**Change in volume per atom and substitution energy, computed for lanthanum-doped crystals**

This table lists change in volume per atom and substitution energy for 12 lanthanum-doped crystals, all calculated with PBEsol in VASP 6.6.1.

```
crystal    crystal structure                                                               defect  change in volume (%)  substitution energy (eV)
YB6                    Pm-3m                                           La-doped, cell of 56 atoms                  0.51                    -1.133
SrB6                   Pm-3m                                           La-doped, cell of 56 atoms                 -0.52                    -1.031
Ba3Si4              P4_2/mnm                                           La-doped, cell of 28 atoms                 -2.60                    -0.616
Y2CoAgBi2                R3m                                           La-doped, cell of 24 atoms                  1.35                    -0.078
BaAu5                 P6/mmm                                           La-doped, cell of 36 atoms                 -0.80                    -0.008
YSb                rock salt                                           La-doped, cell of 32 atoms                  1.10                     0.009
Ba2ZrPbO6              Fm-3m                                           La-doped, cell of 40 atoms                  0.79                     0.030
Y                        hcp                                           La-doped, cell of 36 atoms                  0.37                     0.102
YScGaAu                P-43m                                           La-doped, cell of 32 atoms                  1.11                     0.441
Sr3AlO4F              I4/mcm                                           La-doped, cell of 36 atoms                  0.86                     1.702
Ba2ScNbO6              Fm-3m                                           La-doped, cell of 40 atoms                  4.03                     2.277
HfO2                P4_2/nmc  La-doped, +0.5% biaxial strain in the (001) plane, cell of 24 atoms                  2.76                     3.293
```

The largest change in volume per atom in the table belongs to La-doped Ba2ScNbO6, at 4.03 %, and the smallest to La-doped Ba3Si4, at -2.60 %. There's a general trend here: the larger the change in volume per atom, the higher the substitution energy, more or less. It doesn't hold for La-doped Y2CoAgBi2 compared with La-doped Y. Its change in volume per atom is larger (1.35 % against 0.37 %), yet its substitution energy, at -0.078 eV, is lower than that of La-doped Y, at 0.102 eV. Take the 4 crystals that contain oxygen: mean change in volume per atom 2.11 %. The others: mean change in volume per atom 0.07 %.

A note on the defects: they are neutral, and the energies assume atoms are exchanged with the pure elements.